# Computed minimum direct gap, electron affinity and ionisation energy of films with (010) faces that contain oxygen

We report the minimum direct gap, electron affinity and ionisation energy of 6 films with (010) faces that contain oxygen. Each value was calculated with HSEsol, as implemented in the unnamed code. Prior to these calculations, the structures were relaxed with PBEsol.

| crystal | crystal structure | film | minimum direct gap (eV) | electron affinity (eV) | ionisation energy (eV) |
|---|---|---|---|---|---|
| In2Ag3BiO6(010) | C2/m | 15.3 Å | 2.66 | 3.10 | 5.607 |
| VTlO3(010) | Pbcm | 21.9 Å | 3.84 | 3.93 | 7.772 |
| ZrTiPb2O6(010) | Amm2 | 8.0 Å | 3.86 | 2.43 | 6.209 |
| BaSrZn2S2O2(010) | Amm2 | 3.9 Å | 3.87 | 1.98 | 5.851 |
| NbAlO4(010) | Pnc2 | 11.5 Å | 4.54 | 3.94 | 8.412 |
| HfTiO4(010) | Pc | 14.8 Å | 4.62 | 3.86 | 8.444 |

Values of the electron affinity lie between 1.98 eV, for BaSrZn2S2O2(010), and 3.94 eV, for NbAlO4(010). A larger electron affinity is, in most cases, accompanied by a higher ionisation energy. In2Ag3BiO6(010) departs from this trend. Its electron affinity is larger than that of ZrTiPb2O6(010) (3.10 eV against 2.43 eV), yet its ionisation energy is lower (5.607 eV against 6.209 eV).